The following table presents calculated values of the defect formation energy and density of states near the Fermi level for 9 hydrogen interstitials. The calculations were performed in CP2K 2026.2 with PBE.

```
crystal   crystal structure                                                                   defect  defect formation energy (eV)  DOS within 0.4 eV of the Fermi level (states/eV per atom)
NbMoN2             P6_3/mmc                                         H interstitial, cell of 33 atoms                          1.63                                                      0.280
ZrN                  I4/mmm  H interstitial, +3% biaxial strain in the (001) plane, cell of 33 atoms                          1.26                                                      0.326
TaSi2                P6_422                                         H interstitial, cell of 28 atoms                          0.94                                                      0.293
MgHg2                I4/mmm                                         H interstitial, cell of 28 atoms                          0.90                                                      0.319
Zn2Pt          antifluorite                                         H interstitial, cell of 25 atoms                          0.51                                                      0.308
Li3Pb                 Fm-3m                                         H interstitial, cell of 33 atoms                          0.40                                                      0.308
LaIn3            Cu3Au type                                         H interstitial, cell of 33 atoms                          0.40                                                      0.435
Ru                      fcc                                         H interstitial, cell of 28 atoms                          0.17                                                      1.025
Sr3Mg3N4               P2/m                                         H interstitial, cell of 31 atoms                         −0.38                                                      0.092
```

The density of states near the Fermi level does not appear to follow the defect formation energy in any consistent way across this set of crystals. The highest density of states near the Fermi level in the table belongs to the H interstitial in Ru, at 1.025 states/eV per atom, while the lowest is that of the H interstitial in Sr3Mg3N4, at 0.092 states/eV per atom. The defects considered are neutral. Their energies are given for atoms exchanged with the pure elements.